Crystals of space group Fm-3m: maximum atomic spin moments

Calculated values of maximum atomic spin moments for 11 crystals of space group Fm-3m follow. Method: HSE06. Program: the unnamed code. Structures had been relaxed with PBEsol before these calculations. The mean atomic mass is taken from the formula, not from any calculation.

| crystal | mean atomic mass (u) | max. spin moment of an atom (μB) |
|---|---|---|
| Ba2TaRuO6 | 65 | 0.639 |
| CeTl3F6 | 87 | 0.906 |
| Na3CeF6 | 32 | 0.914 |
| La2TiCoO6 | 48 | 0.919 |
| K3CeF6 | 37 | 0.920 |
| Rb3CeF6 | 51 | 0.921 |
| Ba2TiRuO6 | 52 | 1.169 |
| Fe7Co | 56 | 2.910 |
| AlFe3 | 49 | 2.974 |
| MnFe3 | 56 | 3.545 |
| La2AlFeO6 | 46 | 4.000 |

La2AlFeO6 has the largest maximum atomic spin moment in the table (4.000 μB), Ba2TaRuO6 the smallest maximum atomic spin moment (0.639 μB). Across these crystals, maximum atomic spin moment and mean atomic mass vary without a clear connection.

Mean maximum atomic spin moment: 3.357 μB for the 4 crystals that contain iron, 0.913 μB for the rest. Similar maximum atomic spin moment does not imply similar mean atomic mass: CeTl3F6 and K3CeF6 have 0.906 μB and 0.920 μB but 87 u and 37 u.

Calculations of this kind do not show whether all of these crystals can be made. Some exist only on paper.